This table holds the calculated elastic constant C12 and longitudinal speed of sound of 13 crystals of space group R-3m. The calculations were done in UPET at the PET-OMAD-S level.

| crystal | C12 (GPa) | longitudinal speed of sound (km/s) |
|---|---|---|
| LiMoSe2 | 19 | 4.129 |
| Pb8TeSeS6 | 28 | 3.273 |
| Y4Se3 | 30 | 4.491 |
| SrSi2 | 35 | 5.737 |
| Zn2TeSe | 42 | 3.807 |
| ScAlP2 | 64 | 7.266 |
| Hf5Al2C3 | 79 | 5.042 |
| ZnB12C2 | 106 | 12.000 |
| Zr2Ti2C3N | 120 | 8.624 |
| Zr5CN4 | 129 | 7.584 |
| ZrTi6N7 | 152 | 9.040 |
| Hf2Nb3N5 | 156 | 6.664 |
| Ti3V2N5 | 158 | 8.989 |

Looking at the elastic constant C12 column, the values range from 19 GPa for LiMoSe2 up to 158 GPa for Ti3V2N5. In most cases, the crystal with the higher longitudinal speed of sound also has the higher elastic constant C12.

This does not hold for ZnB12C2 and Hf2Nb3N5. The longitudinal speed of sound of ZnB12C2 is higher (12.000 km/s against 6.664 km/s), but its elastic constant C12 of 106 GPa is lower than the 156 GPa of Hf2Nb3N5. If you take only the 5 crystals that contain nitrogen, the mean elastic constant C12 is 143 GPa, compared with 50 GPa for the rest.